### Calculated maximum shift of a host atom, outward shift of the neighbours and maximum gap near the Fermi level of magnesium vacancies in crystals that contain tellurium

Listed here are 11 magnesium vacancies in crystals that contain tellurium with their maximum shift of a host atom, outward shift of the neighbours and maximum gap near the Fermi level. The values were calculated with PBE, using VASP 6.6.1.

\begin{tabular}{lrrrrr}
\hline
crystal & crystal structure & defect & max. shift of a host atom (Å) & mean outward shift of neighbours (Å) & max. gap near the Fermi level (eV) \\
\hline
MgTe & zinc blende & Mg vacancy, cell of 31 atoms & 0.2 & -0.16 & 2.18 \\
Mg4TeSeS2 & P3m1 & Mg vacancy (next to 3 S and 1 Te), cell of 31 atoms & 0.3 & -0.02 & 1.86 \\
SrMgTeSe & R3m & Mg vacancy, cell of 27 atoms & 0.2 & 0.17 & 1.80 \\
Mg3TeSeS & P3m1 & Mg vacancy (next to 1 Se and 3 Te), cell of 53 atoms & 0.4 & -0.27 & 1.31 \\
MgZn3Te4 & P-43m & Mg vacancy, cell of 31 atoms & 0.2 & -0.24 & 1.17 \\
MgCd2Te2Se & P3m1 & Mg vacancy, cell of 23 atoms & 0.3 & -0.02 & 1.10 \\
MgZnCd2Te4 & I-4 & Mg vacancy, cell of 31 atoms & 0.2 & -0.18 & 1.06 \\
Mg4Te3S & P-4m2 & Mg vacancy (next to 4 Te), +0.75\% biaxial strain in the (001) plane, cell of 31 atoms & 0.9 & 0.31 & 0.68 \\
Mg2Zn3Te4Se & R3m & Mg vacancy (next to 4 Te), cell of 29 atoms & 0.3 & -0.26 & 0.62 \\
Mg7Te6Se & R-3m & Mg vacancy (site 4 of 4), cell of 41 atoms & 0.1 & 0.05 & 0.39 \\
Mg2Hg3Te4S & Cm & Mg vacancy (next to 4 Te), cell of 29 atoms & 0.4 & -0.25 & 0.33 \\
\hline
\end{tabular}

Of the crystals listed, the Mg vacancy in Mg4Te3S has the largest outward shift of the neighbours, at 0.31 Å, and the Mg vacancy in Mg3TeSeS the smallest, at -0.27 Å. Across the table, the maximum shift of a host atom does not follow the outward shift of the neighbours in any evident way. Averaged over the 3 crystals that contain zinc, the outward shift of the neighbours is -0.23 Å. The remaining crystals average -0.02 Å.